### Density of states near the Fermi level and maximum zone-centre phonon frequency without LO shift of crystals of space group P-6m2 that contain carbon

Below are 10 crystals of space group P-6m2 that contain carbon with their density of states near the Fermi level and maximum zone-centre phonon frequency without LO shift. All values were calculated in VASP 6.6.1 at the PBE level.

```
crystal   DOS within 0.2 eV of the Fermi level (states/eV per atom)  max. phonon at Γ, no LO shift (cm⁻¹)
OsBC                                                            0.7                               1189.35
TaVC2                                                           0.6                                769.16
VWC2                                                            0.5                                739.08
Ta2CN                                                           0.5                                667.95
TiNbAlC                                                         0.4                                637.74
Nb2MoCN2                                                        0.3                                672.03
GaBC                                                            0.3                                694.12
InBC                                                            0.3                                712.27
In2CO                                                           0.1                                440.38
Ga2CO                                                           0.1                                499.99
```

The highest maximum zone-centre phonon frequency without LO shift in the table is that of OsBC (1189.35 cm⁻¹), the lowest that of In2CO (440.38 cm⁻¹). On the whole, crystals with a higher maximum zone-centre phonon frequency without LO shift also have a higher density of states near the Fermi level, though not without exception. The trend fails for InBC and Ta2CN. Although the maximum zone-centre phonon frequency without LO shift of InBC is higher (712.27 cm⁻¹, against 667.95 cm⁻¹), its density of states near the Fermi level is lower, at 0.3 states/eV per atom against 0.5 states/eV per atom. A further case: maximum zone-centre phonon frequency without LO shift is 672.03 cm⁻¹ for Nb2MoCN2 and 637.74 cm⁻¹ for TiNbAlC, so Nb2MoCN2 has the higher maximum zone-centre phonon frequency without LO shift. Even so, the density of states near the Fermi level of Nb2MoCN2 (0.3 states/eV per atom) is lower than that of TiNbAlC (0.4 states/eV per atom). Taking only the 3 crystals that contain boron gives a mean maximum zone-centre phonon frequency without LO shift of 865.25 cm⁻¹. All other entries give 632.33 cm⁻¹.